**Table of mean nearest-neighbour distance and work function for films with (10-10) faces**

This exercise uses 10 films with (10-10) faces. Their mean nearest-neighbour distance and work function come from calculations with LDA in VASP.

```
crystal          crystal structure                     film  mean nearest-neighbour distance (Å)  work function (eV)
Mg2Sn(10-10)                 P-62m                    4.9 Å                                2.967               3.780
MgAg(10-10)                   R-3m                    3.4 Å                                2.733               3.983
Pd(10-10)                        –   9 Å, Pd at the surface                                2.649               5.559
PdRh(10-10)                      –   9 Å, Rh at the surface                                2.616               5.675
Ru(10-10)                      hcp                    7.0 Å                                2.581               5.192
Mg2PtSi(10-10)            P6_3/mmc                   11.0 Å                                2.541               3.891
CuSn(10-10)                      –  11 Å, Sn at the surface                                2.538               4.606
InNi(10-10)                 P6/mmm                    5.9 Å                                2.474               4.545
Cu3PdSn2(10-10)                  –  11 Å, Pd at the surface                                2.456               4.411
LiCu2Sn(10-10)            P6_3/mmc                    7.3 Å                                2.430               5.016
```

- There is no clear connection between the work function and the mean nearest-neighbour distance in these data.
- Take the 3 crystals that contain magnesium. Their work function is 3.885 eV on average. The remaining crystals average 5.001 eV.
- The work function ranges from 3.780 eV for Mg2Sn(10-10) to 5.675 eV for PdRh(10-10).